**Values of elastic constant C44, Poisson's ratio, elastic constant C12 and phonon-limited hole mobility at 300 K calculated for crystals of two elements**

For 9 crystals of two elements, the elastic constant C44, Poisson's ratio, elastic constant C12 and phonon-limited hole mobility at 300 K given below were calculated with PBEsol in Quantum ESPRESSO 7.5. Mobilities combine HSE06 bands (VASP) with GGA electron–phonon couplings (Quantum ESPRESSO).

| crystal | C44 (GPa) | Poisson's ratio | C12 (GPa) | hole mobility at 300 K (cm²/(V s)) |
|---|---|---|---|---|
| BN (wurtzite) | 332.95 | 0.12 | 139.31 | 489 |
| Sc4C3 (R-3m) | 54.12 | 0.35 | 106.10 | 60 |
| SiC (P-6m2) | 102.96 | 0.19 | 90.66 | 293 |
| AlP (zinc blende) | 60.06 | 0.28 | 66.07 | 98 |
| AlP (wurtzite) | 36.13 | 0.28 | 61.01 | 100 |
| InP (wurtzite) | 26.34 | 0.30 | 49.28 | 138 |
| Li3P (Fm-3m) | 67.31 | 0.16 | 33.74 | 51 |
| Li3As (Fm-3m) | 59.76 | 0.17 | 30.49 | 53 |
| Sr2Si (antifluorite) | 13.91 | 0.25 | 12.87 | 17 |

Crystals with a higher phonon-limited hole mobility at 300 K tend to have a higher elastic constant C12 as well. Compared with Sc4C3, InP has a higher phonon-limited hole mobility at 300 K (138 cm²/(V s) against 60 cm²/(V s)) but a lower elastic constant C12 (49.28 GPa against 106.10 GPa), contrary to the trend. The lowest phonon-limited hole mobility at 300 K, 17 cm²/(V s), belongs to Sr2Si, and the highest, 489 cm²/(V s), to BN.